Here we look at 9 crystals of space group I4/mmm that contain sulfur. Their Young's modulus and volume per atom were calculated with PET-MAD-S 1.6 in UPET and are given in the table.

| crystal | Young's modulus (GPa) | volume per atom (Å³) |
|---|---|---|
| Cd4PbS5 | 85.19 | 21.54 |
| Mg5Te4S | 74.34 | 24.82 |
| Zn3Te2S | 65.43 | 21.93 |
| Sr3Sc2S6 | 57.34 | 25.67 |
| Pb3Te2S | 52.52 | 32.41 |
| Pb5Te4S | 52.09 | 33.50 |
| Sn5Te4S | 51.49 | 31.10 |
| Hg5Te4S | 49.47 | 27.26 |
| Pb8Te4Se3S | 49.13 | 32.22 |

Crystals with a higher Young's modulus mostly have a smaller volume per atom. Not every pair fits. Pb3Te2S has a Young's modulus of 52.52 GPa and Hg5Te4S one of 49.47 GPa, so the Young's modulus of Pb3Te2S is higher, but the volume per atom of Pb3Te2S is larger: 32.41 Å³, compared with 27.26 Å³ for Hg5Te4S. Pb5Te4S and Pb8Te4Se3S are another exception: Pb5Te4S has the higher Young's modulus (52.09 GPa against 49.13 GPa), yet its volume per atom is larger, at 33.50 Å³ compared with 32.22 Å³.